For 15 crystals of three elements, the table gives the density and volume per atom as calculated with PBE+rVV10L in VASP. Unlike the other columns, the mean atomic mass is taken from the formula.

| crystal | structure | density (g/cm³) | volume per atom (Å³) | mean atomic mass (u) |
|---|---|---|---|---|
| Si2CO6 | C2 | 2.892 | 10.5 | 18 |
| Sc3GaSi | Pm-3m | 3.181 | 24.3 | 47 |
| K3AuO | Pm-3m | 3.766 | 29.1 | 66 |
| HfSi5N8 | I-4 | 4.818 | 10.6 | 31 |
| Ti2AlCu | P3m1 | 4.973 | 15.5 | 47 |
| SrTiO3 | P4mm | 5.000 | 12.2 | 37 |
| CdSnSb2 | P3m1 | 5.532 | 35.6 | 119 |
| Zn2BiBr | R3m | 5.544 | 31.4 | 105 |
| Al3CoNi2 | P4/mmm | 6.006 | 11.9 | 43 |
| Cr3GaB4 | Pmmm | 6.399 | 8.7 | 34 |
| TiSn2Te6 | P-3m1 | 6.458 | 30.0 | 117 |
| Hf2N2O | Cmc2_1 | 6.621 | 20.1 | 80 |
| Hf3Ge4Sn | P-43m | 6.757 | 29.0 | 118 |
| HfSnSe4 | P4/mmm | 6.851 | 24.8 | 102 |
| WMoSe4 | P-6m2 | 7.911 | 20.8 | 99 |

- Where the volume per atom is larger, the mean atomic mass is usually higher too.
- Sc3GaSi goes against this: its volume per atom is larger than that of Hf2N2O (24.3 Å³ against 20.1 Å³), yet its mean atomic mass is lower (47 u against 80 u).
- The 4 crystals that contain tin have a mean volume per atom of 29.9 Å³, the others one of 17.7 Å³.